Calculated maximum zone-centre phonon frequency without LO shift, density, mean nearest-neighbour distance and minimum optical phonon frequency of crystals of space group P3m1

Calculated values of maximum zone-centre phonon frequency without LO shift, density, mean nearest-neighbour distance and minimum optical phonon frequency for 14 crystals of space group P3m1 follow. Method: LDA. Program: CP2K 2026.2.

```
crystal     max. phonon at Γ, no LO shift (cm⁻¹)  density (g/cm³)  mean nearest-neighbour distance (Å)  min. optical phonon at Γ (cm⁻¹)
AlGa2N3                                   763.24              5.3                               1.9041                           123.21
MoSiC2                                    789.80              5.5                               1.9109                           158.99
ScBP2                                     735.16              3.2                               2.0985                          −113.70
In2SbN                                    472.69              6.6                               2.3286                            34.17
SiGe7                                     402.14              5.2                               2.3966                            52.50
Al4As3P                                   436.97              3.5                               2.4034                            59.99
Ga4SbAs2P                                 355.12              5.3                               2.4261                            42.28
TiSnTeS3                                  356.75              4.9                               2.5241                            28.22
InAgAsCl                                  244.47              5.2                               2.5295                            26.22
SiGe2Sn3                                  346.51              5.5                               2.5364                            44.42
In2AsP                                    311.05              5.3                               2.5551                            43.67
In3SbP2                                   319.62              5.3                               2.5699                            35.34
AlIn2SbAs2                                311.54              5.3                               2.5941                            34.85
In3SbAsP                                  309.28              5.5                               2.6072                            32.82
```

For In3SbAsP the mean nearest-neighbour distance is 2.6072 Å, the largest mean nearest-neighbour distance listed. For AlGa2N3 it is 1.9041 Å, the smallest mean nearest-neighbour distance listed. Where the maximum zone-centre phonon frequency without LO shift is higher, the mean nearest-neighbour distance is usually smaller. In3SbP2 has a higher maximum zone-centre phonon frequency without LO shift than InAgAsCl (319.62 cm⁻¹ against 244.47 cm⁻¹). Its mean nearest-neighbour distance is nevertheless larger: 2.5699 Å against 2.5295 Å.

The table lists phonon frequencies, with imaginary ones written as negative numbers. A single imaginary frequency is enough to show that the structure is not stable in this form. The results do not establish that every crystal can be made. Some of them exist only on paper.